**Drude plasma energy and bulk modulus of crystals that contain nickel from calculation**

For 17 crystals that contain nickel, the Drude plasma energy and bulk modulus were calculated with r2SCAN using the unnamed code and are given below.

| crystal | Drude plasma energy (eV) | bulk modulus (GPa) |
|---|---|---|
| NiW3 (Cu3Au type) | 6.77 | 288.7 |
| GaNiCu (P3m1) | 5.97 | 147.3 |
| Al2NiRh (P4/mmm) | 5.42 | 193.6 |
| NiCu2Ag (P4/mmm) | 5.96 | 156.5 |
| TiAlNi2 (Heusler) | 4.37 | 181.0 |
| NiIr3 (P4/mmm) | 7.75 | 333.9 |
| Mg2Ni3B (R-3m) | 4.06 | 151.8 |
| NiCu2Ag (I4/mmm) | 5.92 | 157.1 |
| AlNiWMo (F-43m) | 4.28 | 223.6 |
| NiPdSi4 (P4/mmm) | 5.43 | 148.9 |
| NbNiWMo (F-43m) | 4.85 | 241.1 |
| AlNiCu2 (F-43m) | 7.96 | 168.4 |
| Al2NiRu (Heusler) | 4.86 | 199.0 |
| NiB (Cmcm) | 5.09 | 277.2 |
| TiNiWMo (F-43m) | 4.69 | 227.4 |
| GaNi (CsCl type) | 7.40 | 176.6 |
| AlGaNi2 (Heusler) | 7.35 | 178.0 |

In this table, the bulk modulus and the Drude plasma energy show no clear relation.